Listed are 8 crystals of four elements together with their Young's modulus, bulk modulus, volume per atom and electronic permittivity. The numbers come from calculations with PBEsol, run in VASP 6.6.1.

| crystal | structure | Young's modulus (GPa) | bulk modulus (GPa) | volume per atom (Å³) | electronic relative permittivity |
|---|---|---|---|---|---|
| KNaTa2O6 | Amm2 | 298.6 | 204.6 | 12.509 | 5.409 |
| Y2GaInN4 | P2/m | 174.8 | 176.8 | 12.634 | 9.039 |
| Y2VAsO8 | I-4m2 | 142.6 | 137.2 | 13.125 | 3.970 |
| Ba2TiSnO6 | Amm2 | 215.7 | 133.9 | 13.570 | 5.101 |
| CaCdC2O6 | R-3 | 88.9 | 90.9 | 11.836 | 3.080 |
| AlGa4AsP4 | Imm2 | 123.9 | 82.1 | 20.642 | 10.616 |
| TlAgGeF6 | F-43m | 21.7 | 46.8 | 16.774 | 2.740 |
| RbK2TaO8 | I-4 | 39.5 | 33.6 | 15.475 | 2.766 |

The highest Young's modulus in the table belongs to KNaTa2O6, at 298.6 GPa. At the other end, TlAgGeF6 has the lowest Young's modulus, at 21.7 GPa. As a rough rule in this set, the higher the Young's modulus, the higher the bulk modulus, with some pairs breaking the pattern. The trend does not hold for Ba2TiSnO6 compared with Y2GaInN4. Although Ba2TiSnO6 has the higher Young's modulus, 215.7 GPa against 174.8 GPa, its bulk modulus of 133.9 GPa is lower than the 176.8 GPa of Y2GaInN4.